Formation energy, density of states near the Fermi level and maximum atomic spin moment of crystals that contain oxygen

Below are calculated values of formation energy, density of states near the Fermi level and maximum atomic spin moment for 12 crystals that contain oxygen. The calculations used PBE in GPAW.

```
crystal,formation energy (eV/atom),DOS within 0.2 eV of the Fermi level (states/eV per atom),max. spin moment of an atom (μB)
Y2MnCrO6 (P-6m2),-2.640,0.2,3.6
Fe4S3O3 (R32),-0.623,0.8,3.3
La2MnCoO6 (R-3),-2.421,0.5,2.8
V3CrO6 (R3),-2.113,1.0,2.4
Ba2HfCrO6 (P4/mmm),-2.760,0.4,1.9
FeCuPt2O4 (C2/m),-0.654,0.6,1.4
Fe2O3 (R-3c),-1.141,0.8,0.9
Ba2TiVO6 (P4/mmm),-2.827,0.2,0.9
KTiTeO (Pmm2),-1.367,0.6,0.8
Sr2NbRuO6 (I4/m),-2.427,0.3,0.8
La2AlRuO6 (I4/m),-2.636,0.4,0.7
NaLaRu2O6 (P4/mmm),-1.661,0.7,0.3
```

Split the table into the 3 crystals that contain iron and the rest. The mean density of states near the Fermi level is 0.7 states/eV per atom for the first group and 0.5 states/eV per atom for the second. Sorting by formation energy roughly sorts by density of states near the Fermi level in the same direction. The match is not exact. FeCuPt2O4 has a higher formation energy than V3CrO6, at -0.654 eV/atom against -2.113 eV/atom. Yet its density of states near the Fermi level is lower, at 0.6 states/eV per atom against 1.0 states/eV per atom.